### Point defects in crystals that contain oxygen, with computed distance to the site's neighbours, substitution energy and change in volume per atom

For 9 point defects in crystals that contain oxygen, the distance to the site's neighbours, substitution energy and change in volume per atom were calculated with r2SCAN, using the unnamed plane-wave code, and the results are collected in the following table.

| crystal | crystal structure | defect | mean distance to neighbours (Å) | substitution energy (eV) | change in volume (%) |
|---|---|---|---|---|---|
| BiFeO3 | R3c | Ti-doped, cell of 30 atoms | 1.9908 | -4.117 | 0.749 |
| SrSc2O4 | Cmcm | Y-doped, cell of 42 atoms | 2.3698 | -0.445 | -1.329 |
| Zn5CdO6 | P3m1 | Fe-doped, cell of 48 atoms | 1.9225 | 0.705 | 0.485 |
| La2Ti2O7 | Cmc2_1 | V-doped, cell of 44 atoms | 1.9093 | 2.086 | -0.240 |
| La2O3 | Ia-3 | Ba-doped, cell of 40 atoms | 2.6621 | 4.576 | 1.157 |
| LiTaO3 | R3c | Ga-doped, cell of 40 atoms | 2.0295 | 4.811 | 1.178 |
| Mg2ZnCdO4 | P4/mmm | P-doped, cell of 32 atoms | 2.3879 | 7.123 | 4.749 |
| ZrO2 | Pca2_1 | In-doped, cell of 24 atoms | 2.2350 | 8.078 | 1.085 |
| HfO2 | P2_1/c | Na-doped, cell of 24 atoms | 2.3135 | 12.279 | 2.068 |

Of the crystals listed, Na-doped HfO2 has the highest substitution energy (12.279 eV), while Ti-doped BiFeO3 has the lowest substitution energy (-4.117 eV). As a rule, though not without exceptions, the change in volume per atom is larger for those crystals whose substitution energy is higher. If V-doped La2Ti2O7 is compared with Ti-doped BiFeO3, the tendency is seen to be reversed. The substitution energy of V-doped La2Ti2O7 (2.086 eV) is higher than that of Ti-doped BiFeO3 (-4.117 eV), whereas its change in volume per atom (-0.240 %) is smaller than that of Ti-doped BiFeO3 (0.749 %). The defects are neutral, and their energies are given for atoms exchanged with the pure elements.